**Crystals that contain oxygen: formation energy, mean nearest-neighbour distance and Fermi velocity**

SIESTA calculations at the vdW-DF-cx level were carried out for 11 crystals that contain oxygen, and the resulting formation energy, mean nearest-neighbour distance and Fermi velocity are tabulated below.

| crystal | formation energy (eV/atom) | mean nearest-neighbour distance (Å) | mean Fermi velocity (×10⁵ m/s) |
|---|---|---|---|
| AlCuO2 (P4/mmm) | -1.43 | 1.967 | 1.8 |
| MgCuO2 (P4/mmm) | -1.56 | 2.007 | 6.4 |
| CuSnO2 (P4mm) | -0.90 | 2.052 | 3.3 |
| MgCuO2 (P-6m2) | -1.71 | 2.024 | 3.0 |
| CaCuO2 (P4/mmm) | -2.08 | 2.069 | 6.5 |
| ZnCoO2 (P-6m2) | -1.13 | 1.962 | 1.4 |
| CaCoO2 (P4/mmm) | -2.18 | 2.032 | 2.7 |
| PtO2 (fluorite) | -0.37 | 2.167 | 4.9 |
| AlInO2 (P4/mmm) | -1.59 | 2.076 | 3.6 |
| ZnFeO2 (P-6m2) | -1.29 | 1.998 | 1.7 |
| AlAuO2 (P4/mmm) | -1.19 | 2.019 | 2.2 |

The Fermi velocity ranges from 1.4 ×10⁵ m/s for ZnCoO2 to 6.5 ×10⁵ m/s for CaCuO2. Where the mean nearest-neighbour distance is larger, the Fermi velocity is, as a rule, higher too. Against this trend, the Fermi velocity of CuSnO2 (3.3 ×10⁵ m/s) is lower than that of MgCuO2 (P4/mmm) (6.4 ×10⁵ m/s), even though the mean nearest-neighbour distance of CuSnO2 (2.052 Å) is larger than that of MgCuO2 (P4/mmm) (2.007 Å). Also inconsistent with the tendency are the values for PtO2 and CaCuO2. The Fermi velocity of PtO2 is lower (4.9 ×10⁵ m/s against 6.5 ×10⁵ m/s), even though PtO2 has the larger mean nearest-neighbour distance (2.167 Å against 2.069 Å). Although CaCuO2 and AlInO2 have almost equal mean nearest-neighbour distances, 2.069 Å and 2.076 Å, their Fermi velocities are clearly different, at 6.5 ×10⁵ m/s and 3.6 ×10⁵ m/s.